For 11 crystals of space group P3m1, the volume per atom, transverse speed of sound, elastic constant C12 and shear modulus below were computed with LDA using CP2K.

| crystal | volume per atom (Å³) | transverse speed of sound (km/s) | C12 (GPa) | shear modulus (GPa) |
|---|---|---|---|---|
| Si5C | 16.145 | 4.95 | 54.7 | 64.1 |
| Al3P2N | 16.438 | 4.48 | 65.2 | 53.0 |
| GaAlAs2 | 22.262 | 3.06 | 48.8 | 43.1 |
| Al2GaSb2P | 25.235 | 2.92 | 38.9 | 37.1 |
| ScAlP2 | 22.380 | 2.54 | 56.8 | 16.0 |
| AlGa2Sb3 | 27.983 | 2.53 | 34.2 | 33.7 |
| Al2BiAs | 26.343 | 2.39 | 41.0 | 30.4 |
| GaIn2BiP2 | 26.610 | 2.25 | 42.2 | 30.0 |
| In6As5P | 27.187 | 2.24 | 42.8 | 28.1 |
| In3AsPN | 22.288 | 2.23 | 54.7 | 28.6 |
| Ge2SnTe2Se | 25.915 | 2.13 | 23.6 | 28.9 |

Broadly, elastic constant C12 and volume per atom run opposite, so a higher elastic constant C12 usually means a smaller volume per atom. In6As5P goes against this: its elastic constant C12 is higher than that of Al2GaSb2P (42.8 GPa against 38.9 GPa), yet its volume per atom is larger (27.187 Å³ against 25.235 Å³). The volume per atom ranges from 16.145 Å³ for Si5C to 27.983 Å³ for AlGa2Sb3.